The following 9 crystals that contain selenium are listed with their minimum optical phonon frequency and band gap, as calculated with PBEsol in the program GPAW 26.7.0.

```
crystal     structure  min. optical phonon at Γ (cm⁻¹)  band gap (eV)
GeSn2Te2Se      P-3m1                            −39.9           0.00
Na2Au2TeSe       P4mm                            −62.4           0.00
MoSnSe4           I-4                             17.3           0.00
Cs2YAsSe        P-6m2                            −52.1           0.00
MgHgSe2           R3m                             32.0           0.28
FeSeS          Pmn2_1                            164.2           0.55
CsScSe2          R-3m                             61.9           1.16
MgZn3SeS3        P3m1                             42.6           1.79
MgZnSeS           R3m                             66.7           1.88
```

As a rule, the crystals with the larger band gap are also those whose minimum optical phonon frequency is higher. The trend does not hold everywhere. Compared with FeSeS, MgZn3SeS3 has a larger band gap (1.79 eV against 0.55 eV), but its minimum optical phonon frequency is lower (42.6 cm⁻¹ against 164.2 cm⁻¹). The 3 crystals that contain sulfur have a mean band gap of 1.41 eV, compared with 0.24 eV for the others. PBEsol usually underestimates band gaps compared with measurements. In the table of phonon frequencies, negative values stand for imaginary frequencies, which indicate that the structure is not stable in this form.